Calculations with LAK in VASP gave the densities of states near the Fermi level of 12 crystals of space group P3m1 that contain tellurium, which are collected in the table below. These calculations were based on structures that had earlier been relaxed with rev-vdW-DF2. Unlike the other columns, the mean atomic mass was taken from the formula rather than calculated.

```json
[
  {"crystal": "Nb2Te2SeS", "mean atomic mass (u)": 92, "DOS within 0.2 eV of the Fermi level (states/eV per atom)": 1.080},
  {"crystal": "ReSnTe4", "mean atomic mass (u)": 136, "DOS within 0.2 eV of the Fermi level (states/eV per atom)": 0.775},
  {"crystal": "Ti2SbAsTe5", "mean atomic mass (u)": 103, "DOS within 0.2 eV of the Fermi level (states/eV per atom)": 0.737},
  {"crystal": "MoSnTe4", "mean atomic mass (u)": 121, "DOS within 0.2 eV of the Fermi level (states/eV per atom)": 0.569},
  {"crystal": "WSnTe4", "mean atomic mass (u)": 135, "DOS within 0.2 eV of the Fermi level (states/eV per atom)": 0.529},
  {"crystal": "NbWTeSe3", "mean atomic mass (u)": 107, "DOS within 0.2 eV of the Fermi level (states/eV per atom)": 0.504},
  {"crystal": "Sn2Te2SeS", "mean atomic mass (u)": 101, "DOS within 0.2 eV of the Fermi level (states/eV per atom)": 0.489},
  {"crystal": "Ti2PtTe4Se2", "mean atomic mass (u)": 107, "DOS within 0.2 eV of the Fermi level (states/eV per atom)": 0.396},
  {"crystal": "Re2Te3Se", "mean atomic mass (u)": 139, "DOS within 0.2 eV of the Fermi level (states/eV per atom)": 0.340},
  {"crystal": "MgTiGe2Te5", "mean atomic mass (u)": 95, "DOS within 0.2 eV of the Fermi level (states/eV per atom)": 0.318},
  {"crystal": "GaInGe2Te5", "mean atomic mass (u)": 108, "DOS within 0.2 eV of the Fermi level (states/eV per atom)": 0.290},
  {"crystal": "B2TeC", "mean atomic mass (u)": 40, "DOS within 0.2 eV of the Fermi level (states/eV per atom)": 0.203}
]
```

Within this table, the density of states near the Fermi level showed no consistent dependence on the mean atomic mass.

These calculations did not show whether all of the crystals could actually be made, and some of them existed only on paper.